Calculations with PBEsol in the unnamed plane-wave code gave the Young's modulus and mean nearest-neighbour distance of 10 crystals that contain magnesium. The table below shows the results. Not every crystal listed here is known to be possible to make. Calculations of this kind cannot decide this, and some of the crystals exist only on paper.

| crystal | structure | Young's modulus (GPa) | mean nearest-neighbour distance (Å) |
|---|---|---|---|
| MgCdGeSnO6 | R3 | 225 | 1.971 |
| Mg3ZnSiSnO8 | R3m | 185 | 1.873 |
| MgZnCu2O4 | Pmmm | 176 | 2.093 |
| Mg5ZnSe6 | P4/mmm | 109 | 2.684 |
| MgZn2Cu | P4/mmm | 89 | 2.602 |
| Mg2Zn3SeS4 | R3m | 66 | 2.361 |
| Mg2ZnCdSe4 | I-42m | 47 | 2.501 |
| MgCd2HgSe4 | I-42m | 41 | 2.598 |
| Mg2ZnCd3Te6 | P31m | 37 | 2.731 |
| Ca3MgSe4 | Imm2 | 32 | 2.770 |

- Of the crystals in the table, MgCdGeSnO6 has the highest Young's modulus, at 225 GPa. Ca3MgSe4 has the lowest, at 32 GPa.
- The table shows a tendency. The larger the mean nearest-neighbour distance, the lower the Young's modulus, in most cases.
- Compare Mg5ZnSe6 and Mg2ZnCdSe4. The mean nearest-neighbour distance is 2.684 Å for Mg5ZnSe6 and 2.501 Å for Mg2ZnCdSe4. The Young's modulus is 109 GPa for Mg5ZnSe6 and 47 GPa for Mg2ZnCdSe4. So Mg5ZnSe6 has the larger mean nearest-neighbour distance but the higher Young's modulus.